Data for point defects in crystals that contain calcium: distance to the site's neighbours, density of states near the Fermi level and change in volume per atom

The table lists the distance to the site's neighbours, density of states near the Fermi level and change in volume per atom of 6 point defects in crystals that contain calcium, calculated with PBEsol in SIESTA 5.4.2.

| crystal | crystal structure | defect | mean distance to neighbours (Å) | DOS within 0.4 eV of the Fermi level (states/eV per atom) | change in volume (%) |
|---|---|---|---|---|---|
| Ca3Cu2Cl2O4 | I4/mmm | 25% P | 2.229 | 0.331 | 16.71 |
| Ca3ZnCu2O6 | P2/m | 16.7% N | 1.790 | 0.339 | 4.55 |
| CaPt2 | cubic Laves | 25% Au | 2.722 | 0.501 | 3.20 |
| CaLi2 | cubic Laves | Ba-doped, cell of 24 atoms | 3.722 | 0.774 | 2.65 |
| CaCuO2 | P4/mmm | 12.5% Ag | 2.040 | 0.187 | 1.93 |
| Ba2CaOsO6 | Fm-3m | 16.7% N | 1.752 | 0.286 | 1.03 |

A larger distance to the site's neighbours mostly goes with a higher density of states near the Fermi level in these crystals. An exception is Ca3Cu2Cl2O4 with 25% P: its distance to the site's neighbours is larger than that of Ca3ZnCu2O6 with 16.7% N (2.229 Å against 1.790 Å), yet its density of states near the Fermi level is lower (0.331 states/eV per atom against 0.339 states/eV per atom). For the 3 members that contain copper, the mean density of states near the Fermi level is 0.286 states/eV per atom. For all other members it is 0.520 states/eV per atom.